Calculated maximum atomic spin moment and gap between filled and empty levels of point defects in crystals that contain nitrogen

Listed here are 7 point defects in crystals that contain nitrogen with their maximum atomic spin moment and gap between filled and empty levels. The values were calculated with optB86b-vdW, using VASP 6.6.1. The calculations start from structures relaxed beforehand with PBE.

```
crystal   crystal structure                                      defect  max. spin moment of an atom (μB)  gap between filled and empty levels (eV)
Al2InN3              Cmc2_1                                     5.56% C                             0.268                                     0.000
Si2GeN4              P2_1/m                                     12.5% C                             0.345                                     0.087
Si3N4                P6_3/m                   C-doped, cell of 28 atoms                             0.355                                     0.270
Si3Ge3N8                P-6                   C-doped, cell of 28 atoms                             0.361                                     0.468
Ge3N4                 I-43d                Ge vacancy, cell of 27 atoms                             0.480                                     0.040
ScIn2N3              Cmc2_1  In vacancy (site 1 of 2), cell of 23 atoms                             0.517                                     0.041
SiGe5N8                  Pm  Ge vacancy (site 4 of 5), cell of 41 atoms                             0.665                                     0.000
```

No consistent connection between the maximum atomic spin moment and the gap between filled and empty levels can be seen among these crystals.